### Computed minimum direct gap and volume per atom for a set of crystals of four elements

Calculations with PBE in VASP 6.6.1 provided the minimum direct gap and volume per atom of 8 crystals of four elements, which are presented in the following table. It should be added that the mean atomic mass follows from the formula alone and is not an outcome of the calculations.

```json
[
  {"crystal": "BaZnPF", "structure": "P4/nmm", "minimum direct gap (eV)": 0.4, "volume per atom (Å³)": 20.70, "mean atomic mass (u)": 63.17},
  {"crystal": "LiLaTi2O6", "structure": "I-42m", "minimum direct gap (eV)": 2.1, "volume per atom (Å³)": 11.51, "mean atomic mass (u)": 33.76},
  {"crystal": "Al3In4BN8", "structure": "Cm", "minimum direct gap (eV)": 0.7, "volume per atom (Å³)": 12.65, "mean atomic mass (u)": 41.44},
  {"crystal": "RbPH2O4", "structure": "P2_1/m", "minimum direct gap (eV)": 5.1, "volume per atom (Å³)": 14.01, "mean atomic mass (u)": 22.81},
  {"crystal": "Na3Bi2PS6", "structure": "P-3m1", "minimum direct gap (eV)": 0.6, "volume per atom (Å³)": 22.63, "mean atomic mass (u)": 59.19},
  {"crystal": "GaHgTeSe", "structure": "C2", "minimum direct gap (eV)": 1.1, "volume per atom (Å³)": 39.11, "mean atomic mass (u)": 119.22},
  {"crystal": "Ga2In2SiO8", "structure": "C2/m", "minimum direct gap (eV)": 1.6, "volume per atom (Å³)": 12.49, "mean atomic mass (u)": 40.40},
  {"crystal": "Rb3NaLi4S4", "structure": "P-43m", "minimum direct gap (eV)": 2.3, "volume per atom (Å³)": 27.29, "mean atomic mass (u)": 36.28}
]
```

The data suggest an inverse tendency: where the minimum direct gap is larger, the mean atomic mass is usually lower. GaHgTeSe and Na3Bi2PS6 go against this tendency. GaHgTeSe has the larger minimum direct gap of the two (1.1 eV against 0.6 eV). Yet its mean atomic mass is higher: 119.22 u against 59.19 u. Taking separately the 3 crystals that contain oxygen, one finds a mean minimum direct gap of 2.9 eV for them and of 1.0 eV for the rest.